### Crystals of two elements: effective hole mass, effective electron mass and minimum direct gap

This table gives calculated effective hole mass, effective electron mass and minimum direct gap for 9 crystals of two elements. The method is PBEsol+D3(BJ), and the calculations were done in PySCF 2.15.1. Before these calculations, the structures had been relaxed with PBEsol.

| crystal | structure | hole mass (mₑ) | electron mass (mₑ) | minimum direct gap (eV) |
|---|---|---|---|---|
| GaAs | zinc blende | 0.1 | 0.020 | 0.34 |
| GaP | zinc blende | 0.2 | 0.294 | 1.75 |
| ZnSe | zinc blende | 0.2 | 0.084 | 1.13 |
| ZnO | zinc blende | 0.3 | 0.096 | 0.48 |
| GaN | zinc blende | 0.3 | 0.151 | 1.64 |
| ZnS | zinc blende | 0.3 | 0.162 | 1.99 |
| SiC | zinc blende | 0.5 | 0.275 | 4.47 |
| AlN | wurtzite | 0.6 | 0.305 | 4.19 |
| KH | rock salt | 1.1 | 0.582 | 3.11 |

As a rule here, the minimum direct gap is larger in crystals whose effective electron mass is larger. KH and SiC go against this. Although KH has the larger effective electron mass of the two (0.582 mₑ and 0.275 mₑ), its minimum direct gap of 3.11 eV is smaller than the 4.47 eV of SiC. KH has the largest effective electron mass in the table, 0.582 mₑ. The smallest effective electron mass belongs to GaAs, at 0.020 mₑ. Of the crystals listed, 3 contain zinc. Their mean effective electron mass is 0.114 mₑ, while the remaining crystals average 0.271 mₑ.